**Values of Poisson's ratios in crystals that contain phosphorus**

This entry gives the calculated Poisson's ratios for 14 crystals that contain phosphorus, obtained with PET-MAD-S 1.6 in UPET 0.3.1. The mean atomic mass does not come from the calculations. It follows from the formula.

```
crystal        structure  mean atomic mass (u)  Poisson's ratio
Al7GaP4N4             P1                 27.41            0.252
Al2GaP3            I-4m2                 36.10            0.249
Al6As3P2N             Cm                 38.55            0.256
Al2GaInP4             Pm                 45.30            0.266
ZnBeGeSnP4          Ama2                 48.70            0.234
Al3In4P7             R3m                 54.07            0.281
AlGa3SbP3           Amm2                 56.35            0.254
Nb4P3C              P3m1                 59.57            0.289
AlGaSbP               Cm                 62.36            0.257
AlGaTlP3            Imm2                 65.67            0.271
Al3In3Sb2AsP3       Amm2                 69.73            0.274
AlIn2As2P          I-4m2                 72.91            0.291
GaIn3SbP3             Pm                 78.61            0.287
Lu4AsPSe3          P-6m2                115.85            0.365
```

The table shows a tendency for the mean atomic mass to be higher when the Poisson's ratio is higher. Al2GaInP4 runs against this trend. Its Poisson's ratio is higher than that of AlGa3SbP3 (0.266 against 0.254), yet its mean atomic mass is lower (45.30 u against 56.35 u). The mean Poisson's ratio is 0.296 for the 4 crystals that contain arsenic and 0.264 for all other entries.